### Exercise: comparing minimum direct gaps across crystals of three elements

Here we look at 10 crystals of three elements. Their minimum direct gaps were calculated with HLE16, using VASP 6.6.1, and are collected in the table. The atomic positions and cell shapes come from an earlier relaxation with HSE06. Keep in mind that the mean atomic mass needs no calculation of this kind, since the formula alone fixes it.

```
crystal	minimum direct gap (eV)	mean atomic mass (u)
ZnHgSe2 (Pna2_1)	1.142	106.0
HfCu2Se3 (C2/m)	1.122	90.4
Ag2SiSe3 (Cmc2_1)	1.699	80.1
AlInAs2 (P3m1)	0.885	72.9
TiNiGe (half-Heusler)	0.948	59.7
InCuO2 (R-3m)	1.740	52.6
SrZnO2 (Pnma)	3.694	46.2
SrCa4O5 (C2/m)	4.868	32.8
BeGeN2 (I-42d)	4.124	27.4
BeCN2 (I-42d)	4.803	12.3
```

Crystals with a higher mean atomic mass mostly have a smaller minimum direct gap. Not every pair follows this. Although ZnHgSe2 has a higher mean atomic mass than AlInAs2 (106.0 u against 72.9 u), its minimum direct gap is larger (1.142 eV against 0.885 eV). In this set, no crystal has a minimum direct gap above that of SrCa4O5 (4.868 eV), and none has one below that of AlInAs2 (0.885 eV). A mean minimum direct gap of 1.321 eV is found for the 3 crystals that contain selenium, and one of 3.009 eV for the rest.